Below you'll find the Debye temperature and shear modulus of 11 crystals of space group Amm2. Everything was calculated in MACE at the MACE-MPA-0 level. The mean atomic mass follows directly from the chemical formula, so no calculation was needed for it.

```
crystal,mean atomic mass (u),elastic Debye temperature (K),shear modulus (GPa)
MgZrHfO5,47,443.05,57.32
Cu6BiSbTe8,108,137.27,9.71
Zr3VCN3,47,617.72,120.74
BaZrSi2,71,272.52,26.95
BaSrCu2Ge6,79,220.20,20.49
Sc5HfFeSb2,78,312.88,41.44
CoCu,61,391.05,62.08
Li2TaNbO6,38,268.63,16.62
Hf2Ta3N5,97,478.59,148.68
Ni2Pd4Ge3,85,233.43,27.58
Ti2Co3Si3Ge,48,351.89,36.68
```

Roughly speaking, crystals with a higher shear modulus tend to have a higher Debye temperature too. One exception is BaSrCu2Ge6 against Li2TaNbO6: BaSrCu2Ge6 has the higher shear modulus (20.49 GPa versus 16.62 GPa), but its Debye temperature is lower, 220.20 K versus 268.63 K. Of the crystals listed, 3 contain hafnium. Their shear modulus averages 82.48 GPa, against 40.11 GPa for the remaining ones. Hf2Ta3N5 has the highest shear modulus here, 148.68 GPa. At the other end is Cu6BiSbTe8, with 9.71 GPa.